# Overview of maximum atomic spin moment and change in volume per atom in point defects in crystals that contain iron

The table lists the maximum atomic spin moment and change in volume per atom of 9 point defects in crystals that contain iron, calculated with LDA in the unnamed plane-wave code.

```
crystal,crystal structure,defect,max. spin moment of an atom (μB),change in volume (%)
MnFe5Se6,P-3m1,20% In,2.78,15.9
MnFe,CsCl type,12.5% Zn,1.56,0.5
FeNiPt2,P4/mmm,"Cu-doped, cell of 32 atoms",3.02,0.3
Fe3CoB2,Fmm2,"8.33% Mn, +1.6% biaxial strain in the (010) plane",1.64,0.2
MnFeNiPt,P4mm,"Cr-doped, cell of 32 atoms",2.85,0.1
FeCo2Pt,C2/m,5.56% Ni,2.41,0.0
Fe3Ni3Se8,C2/m,"Co-doped, cell of 28 atoms",0.75,-0.4
Fe7Mo6,R-3m,16.7% V,0.63,-1.3
TiFe2,P6_3/mmc,25% V,0.52,-1.7
```

There is a positive tendency: where the maximum atomic spin moment is larger, the change in volume per atom is usually larger. Cr-doped MnFeNiPt is an exception to this: its maximum atomic spin moment is larger than that of MnFe with 12.5% Zn (2.85 μB against 1.56 μB), yet its change in volume per atom is smaller (0.1 % against 0.5 %). MnFe5Se6 with 20% In shows the largest change in volume per atom in the table (15.9 %). The smallest change in volume per atom belongs to TiFe2 with 25% V (-1.7 %).